### Films that contain silicon and their calculated ionisation energy, minimum direct gap and electron affinity

These 13 films that contain silicon are listed with their ionisation energy, minimum direct gap and electron affinity, which we calculated with HSE06 in VASP. The crystal structures were relaxed beforehand with PBE, a different method from the one used here.

```
crystal,crystal structure,film,ionisation energy (eV),minimum direct gap (eV),electron affinity (eV)
HfSiSe(100),P4/nmm,3.6 Å,5.095,0.505,4.6
Mg2Si(110),–,"11 Å, Mg at the surface",4.220,0.863,3.5
Si2Sn(100),C2/m,"12.3 Å, H-capped",4.812,1.235,3.6
Si5Ge(010),Imm2,"11.7 Å, H-capped",4.984,1.620,3.4
Si3Sn(11-20),R3m,"10.2 Å, H-capped",4.979,1.629,3.4
HfSiO4(110),F-43m,11.7 Å,6.372,1.891,4.5
SiGe(11-20),P-3m1,"9.9 Å, H-capped",4.969,2.009,3.2
SiS2(110),I-42d,7.6 Å,7.507,3.411,4.1
Si7S12O2(110),–,"14 Å, O at the surface",8.360,4.338,4.0
SiGeO4(100),P-42_1m,8.7 Å,9.732,4.684,5.0
SnSiO4(100),I-4,8.0 Å,9.678,4.793,4.9
SiO2(100),–,"8 Å, O at the surface",9.399,7.377,2.0
SiCO4(010),–,"8 Å, O at the surface",9.925,7.590,2.3
```

The largest electron affinity belongs to SiGeO4(100), at 5.0 eV, and the smallest electron affinity to SiO2(100), at 2.0 eV. Knowing the ionisation energy here tells you little about the electron affinity. The ionisation energy barely separates SiGeO4(100) (9.732 eV) from SiCO4(010) (9.925 eV). The electron affinity does: 5.0 eV against 2.3 eV.